# Density of states near the Fermi level and work function across films that contain silicon

So what we're looking at is density of states near the Fermi level and work function for 16 films that contain silicon, all calculated with PBE in Quantum ESPRESSO. One thing to keep in mind: the structures were relaxed beforehand with a different method, PBEsol.

```
crystal,crystal structure,film,DOS within 0.2 eV of the Fermi level (states/eV per atom),work function (eV)
Pt2Si3(0001),P6_3/mmc,12.0 Å,0.298,4.3
PdPtSi2(100),Pmn2_1,3.6 Å,0.626,4.9
Ni2SiGe(010),P2_1/m,6.8 Å,0.431,4.7
NiSi(001),P2_13,8.9 Å,0.330,4.7
TiSi2(001),–,"11 Å, Ti at the surface",0.585,3.7
CoNiSi4(100),C2/m,18.5 Å,0.196,4.9
Cu3Au3Si2(100),–,"7 Å, Au at the surface",0.349,5.1
Si3C(11-20),P3m1,5.1 Å,0.442,5.1
HfTiSi4(010),Amm2,7.2 Å,0.656,4.5
Cu3Si(100),–,"7 Å, Cu at the surface",0.261,4.6
BaSi(100),Cmcm,9.9 Å,0.729,2.7
CaAlSi(11-20),P-6m2,10.5 Å,0.467,4.1
Si3Ge2C(11-20),P3m1,7.3 Å,0.225,4.6
CoPtSi2(001),P2_1,14.1 Å,0.338,5.0
SiC(10-10),NiAs type,9.9 Å,0.435,6.0
PtSi(010),Pnma,9.0 Å,0.362,5.0
```

Work function and density of states near the Fermi level don't seem to be connected in any clear way for these crystals. For density of states near the Fermi level, the two ends are BaSi(100) at 0.729 states/eV per atom and CoNiSi4(100) at 0.196 states/eV per atom.